Calculations with LAK, performed in VASP, yield the minimum direct gaps of the 13 crystals that contain yttrium listed below. Structural relaxation preceded the calculations and was carried out with PBEsol. No calculation enters the mean atomic mass, which is given by the formula of each crystal.

| crystal | mean atomic mass (u) | minimum direct gap (eV) |
|---|---|---|
| YAl2N3 (Cmc2_1) | 30.82 | 3.19 |
| Y2Sc2Al3N7 (Cm) | 31.91 | 2.11 |
| YSc4N5 (I4/m) | 33.88 | 1.14 |
| YSc4N5 (I4/mmm) | 33.88 | 0.59 |
| LaYAl2O6 (R32) | 37.78 | 5.42 |
| YSc2GaN4 (P1) | 38.07 | 1.35 |
| YAlGa2N4 (Pm) | 38.92 | 2.67 |
| YScN2 (P4/mmm) | 40.47 | 0.59 |
| Y3AlGa2N6 (Cm) | 43.10 | 2.67 |
| YSc2InN4 (I-4m2) | 43.71 | 1.37 |
| Y2HfSiO7 (Cm) | 45.13 | 5.30 |
| Y2ScInN4 (R3m) | 49.20 | 2.09 |
| YGaIn2N4 (P3m1) | 55.54 | 1.05 |

The minimum direct gap hardly distinguishes Y2Sc2Al3N7 from Y2ScInN4 (2.11 eV against 2.09 eV). The mean atomic mass, however, is 31.91 u for Y2Sc2Al3N7 and 49.20 u for Y2ScInN4. Within this table, the minimum direct gap and the mean atomic mass show no clear relation. A mean minimum direct gap of 1.32 eV is found for the 7 crystals that contain scandium, and one of 3.38 eV for the rest.